# A table of shear modulus and minimum optical phonon frequency for crystals that contain titanium

Each row is one of 16 crystals that contain titanium, and the columns give its shear modulus and minimum optical phonon frequency as calculated with SevenNet-l3i5 using SevenNet.

```
crystal             shear modulus (GPa)  min. optical phonon at Γ (cm⁻¹)
NaLaTi2O6 (P4/mmm)                 86.3                              -58
TiAl4CoNi2 (Pmmm)                  46.5                               23
TiIrO4 (P2_1/c)                    75.8                               35
TiTa2NbCo8 (P3m1)                  58.1                               65
Ti2TaMoSi4 (Pmm2)                  53.7                               67
CaTi2PbO6 (Pmm2)                   34.6                               70
Zr3HfTi2N6 (P-3m1)                124.8                               78
Zr3Hf2Ti3N8 (P2/m)                124.6                               89
Ti2Ta3NbC6 (Pm)                   174.4                               92
HfTiSn2O8 (C2/m)                   89.9                              101
YScTi2O7 (C2)                      40.5                              107
TiNbSi2Ge2 (C2)                    77.0                              123
ZrHfTi2N4 (Pmmm)                  135.6                              125
TiNiSi4 (R-3m)                     35.0                              138
HfTiC2 (P3m1)                      65.9                              207
TiAl3N4 (P-43m)                    71.4                              214
```

The minimum optical phonon frequency ranges from -58 cm⁻¹ for NaLaTi2O6 up to 214 cm⁻¹ for TiAl3N4. There is no clear tendency between minimum optical phonon frequency and shear modulus among these crystals. TiNbSi2Ge2 and ZrHfTi2N4 have nearly the same minimum optical phonon frequency (123 cm⁻¹ and 125 cm⁻¹), but their shear modulus differs clearly: 77.0 GPa against 135.6 GPa. Mean minimum optical phonon frequency: 51 cm⁻¹ for the 5 crystals that contain oxygen, 111 cm⁻¹ for all others. Negative entries here are imaginary frequencies written as negative numbers. Each one shows that the structure is not stable in this form.